This table gives calculated values of elastic constant C11 and Young's modulus for 15 crystals that contain platinum. The calculations were done with PET-OMat-S in UPET 0.3.1.

| crystal | structure | C11 (GPa) | Young's modulus (GPa) |
|---|---|---|---|
| MnPtF6 | R-3 | 41.3 | 44 |
| Li4Pt | Im-3m | 54.9 | 38 |
| Li2Mg4NiPt | R-3m | 113.2 | 81 |
| Zn2Pt | antifluorite | 114.4 | 44 |
| Sr2Cd5Pt5 | P-6m2 | 116.7 | 83 |
| ZrPtGe | half-Heusler | 196.9 | 150 |
| Mn3Co3Pt2 | P-4m2 | 212.8 | 208 |
| Fe4Ni3Pt | P4/mmm | 214.3 | 223 |
| PtIr3Sn4 | R3 | 218.3 | 103 |
| AlCo2Pt | I4/mmm | 240.7 | 154 |
| Mn2Ni9Pt | P4/mmm | 251.7 | 225 |
| YZrPt4 | F-43m | 254.2 | 142 |
| Ga2PtRu | P4/mmm | 256.1 | 162 |
| Ni9PdPt2 | P4/mmm | 274.8 | 226 |
| NbPt2Mo5 | P-4m2 | 394.5 | 204 |

Of the crystals in the table, Ni9PdPt2 has the highest Young's modulus, at 226 GPa, and Li4Pt has the lowest, at 38 GPa. The elastic constant C11 and the Young's modulus tend to rise together in this table, although not without exception. Compared with Mn3Co3Pt2, YZrPt4 has the higher elastic constant C11 (254.2 GPa against 212.8 GPa), yet its Young's modulus of 142 GPa is lower than the 208 GPa of Mn3Co3Pt2.